Crystals that contain tantalum, calculated formation energy and mean nearest-neighbour distance

The formation energy and mean nearest-neighbour distance of 9 crystals that contain tantalum in this table come from PBE calculations in GPAW 26.7.0.

```
crystal    structure  formation energy (eV/atom)  mean nearest-neighbour distance (Å)
TaNbO5            Pm                       −2.74                               1.9290
LaTiTaO6        P312                       −3.16                               2.0360
TiTaC2          R-3m                       −0.82                               2.2007
Ba2ZrTaO6      Fm-3m                       −3.07                               2.2345
HfTaC2            Cm                       −0.85                               2.2618
TaFe3          Fm-3m                       −0.11                               2.5599
Cs2TaVS6       Fm-3m                       −0.81                               2.6152
TaRu11           R32                       −0.04                               2.6477
Ti3Ta          Fm-3m                        0.10                               2.8286
```

Mean nearest-neighbour distance ranges from 1.9290 Å for TaNbO5 to 2.8286 Å for Ti3Ta. Crystals with a higher formation energy mostly have a larger mean nearest-neighbour distance as well. An exception: TaNbO5 has a higher formation energy than LaTiTaO6 (−2.74 eV/atom against −3.16 eV/atom), while its mean nearest-neighbour distance is smaller (1.9290 Å against 2.0360 Å).